**Calculated heat capacity at 300 K and effective electron mass in crystals that contain sulfur**

Calculated heat capacity at 300 K and effective electron mass are given here for 8 crystals that contain sulfur. The method is PBEsol, and the program is Quantum ESPRESSO 7.5.

| crystal | structure | isobaric heat capacity at 300 K (J/(K·mol of atoms)) | electron mass (mₑ) |
|---|---|---|---|
| SiS2 | P3_221 | 21 | 0.5 |
| MgHgS2 | P-4m2 | 23 | 0.1 |
| Mg2SeS | P4/mmm | 24 | 0.3 |
| Cd2TeS | P-4m2 | 24 | 0.1 |
| Na7LiS4 | P-43m | 24 | 0.3 |
| CsLaS2 | R-3m | 24 | 0.6 |
| K2S | antifluorite | 25 | 0.4 |
| SrPb3S4 | Pm-3m | 25 | 0.1 |

In this table the effective electron mass and the heat capacity at 300 K show no clear relation.